## Density of states near the Fermi level and Fermi velocity of crystals of two elements

For 12 crystals of two elements I calculated the density of states near the Fermi level and Fermi velocity with PBEsol in FLEUR MaX-R8.1. The results are in the table that follows. The crystal structures were relaxed beforehand with r2SCAN. I derived the mean atomic mass from each formula. It is not an output of the calculations.

| crystal | mean atomic mass (u) | DOS within 0.2 eV of the Fermi level (states/eV per atom) | mean Fermi velocity (×10⁵ m/s) |
|---|---|---|---|
| TiW (R-3m) | 116 | 1.50 | 3.76 |
| TiCo (WC type) | 53 | 1.29 | 2.31 |
| Ta2Ru (I4/mmm) | 154 | 0.90 | 3.79 |
| AuPt (CsCl type) | 196 | 0.80 | 4.35 |
| VAl (Cmmm) | 39 | 0.63 | 3.73 |
| TiSi (NiAs type) | 38 | 0.60 | 4.82 |
| WMo (Cmme) | 140 | 0.55 | 7.03 |
| Si3Sn (I4/mmm) | 51 | 0.51 | 13.45 |
| TiN (zinc blende) | 31 | 0.44 | 4.97 |
| TaCu2 (P6/mmm) | 103 | 0.34 | 5.21 |
| Cu2Pd (I4/mmm) | 78 | 0.28 | 8.46 |
| ZnAg (CsCl type) | 87 | 0.25 | 14.57 |

The data show an inverse link between Fermi velocity and density of states near the Fermi level, although some crystals may not follow it. Not every crystal fits. Compared with VAl, Ta2Ru has a higher Fermi velocity (3.79 ×10⁵ m/s versus 3.73 ×10⁵ m/s) but a higher density of states near the Fermi level (0.90 states/eV per atom versus 0.63 states/eV per atom). WMo and TiN do not follow the tendency either. With 7.03 ×10⁵ m/s against 4.97 ×10⁵ m/s, WMo has the higher Fermi velocity, but its density of states near the Fermi level is higher, at 0.55 states/eV per atom compared with 0.44 states/eV per atom for TiN.